Calculated outward shift of the neighbours and maximum shift of a host atom of point defects in crystals that contain carbon

Calculated outward shift of the neighbours and maximum shift of a host atom are given for 11 point defects in crystals that contain carbon, using PET-MAD-S 1.6 as implemented in UPET 0.3.1.

| crystal | crystal structure | defect | mean outward shift of neighbours (Å) | max. shift of a host atom (Å) |
|---|---|---|---|---|
| Ga4C | R-3m | C vacancy (4-fold site), cell of 29 atoms | 1.285 | 1.49 |
| SiC | wurtzite | Si-on-C antisite, cell of 36 atoms | 0.246 | 0.26 |
| ZrHfAl4C5 | R3m | C vacancy (site 3 of 5), cell of 32 atoms | 0.131 | 0.14 |
| TaSi2C3 | P3m1 | Ta-on-Si antisite (site 4 of 4), cell of 48 atoms | 0.118 | 0.13 |
| NbC | rock salt | C vacancy, cell of 31 atoms | 0.107 | 0.11 |
| Zr8CN7 | C2/m | Zr vacancy (site 2 of 4), cell of 31 atoms | 0.099 | 0.11 |
| Zr3TaC4 | R-3m | Zr vacancy (site 2 of 2), cell of 31 atoms | 0.073 | 0.08 |
| TiVRuC | P-3m1 | Ti vacancy, cell of 31 atoms | 0.037 | 0.09 |
| ZrWCS | P-6m2 | S vacancy (next to 6 W), cell of 31 atoms | −0.010 | 0.08 |
| NbVC | P3m1 | V-on-Nb antisite, cell of 27 atoms | −0.019 | 0.03 |
| TiNbCN | C2/m | Ti-on-Nb antisite, cell of 32 atoms | −0.035 | 0.04 |

The largest maximum shift of a host atom in the table belongs to the C vacancy in Ga4C (1.49 Å), the smallest to the V-on-Nb antisite in NbVC (0.03 Å). In general, maximum shift of a host atom and outward shift of the neighbours rise together in this set. For the Ti vacancy in TiVRuC and the Zr vacancy in Zr3TaC4, the trend is reversed: 0.09 Å against 0.08 Å in maximum shift of a host atom, but 0.037 Å against 0.073 Å in outward shift of the neighbours, so the outward shift of the neighbours of the Ti vacancy in TiVRuC is smaller.